The values in the table are not measured but calculated: electron affinity, ionisation energy and band gap for 12 sheets that contain selenium, obtained with LDA in GPAW. A relaxation with r2SCAN+D3(BJ) preceded these calculations and provided the crystal structures.

| crystal | form | electron affinity (eV) | ionisation energy (eV) | band gap (eV) |
|---|---|---|---|---|
| PtSeS | 4 layers | 5.46 | 5.736 | 0.28 |
| ZrHf2Se6 | 2 layers | 5.41 | 5.737 | 0.33 |
| Sb2TeSe2 | turned 180°, Se over Se | 4.75 | 5.345 | 0.59 |
| PtSnSe2S2 | 2 layers | 5.02 | 6.061 | 1.04 |
| Zr2Se3S | 3 layers | 5.57 | 5.878 | 0.31 |
| ZrHfSe2S2 | 2 layers | 5.54 | 6.021 | 0.48 |
| ZrHf4Se10 | single layer | 5.29 | 5.725 | 0.44 |
| Ga4TeSe3 | 2 layers | 4.47 | 5.643 | 1.17 |
| ZrSn3Se8 | 2 layers | 5.96 | 6.144 | 0.18 |
| ZrHfSe3S | 2 layers | 5.50 | 5.891 | 0.39 |
| Hf2TiSe3S3 | single layer | 5.66 | 5.820 | 0.16 |
| WMoSe4 | single layer | 4.03 | 5.504 | 1.48 |

On the whole, a higher ionisation energy goes with a larger electron affinity in this table. A case that runs against it is PtSnSe2S2, whose ionisation energy of 6.061 eV exceeds the 5.820 eV of Hf2TiSe3S3, while its electron affinity of 5.02 eV is smaller than the value for Hf2TiSe3S3, 5.66 eV. The 6 crystals that contain sulfur have a mean ionisation energy of 5.901 eV. The others have a mean of 5.683 eV.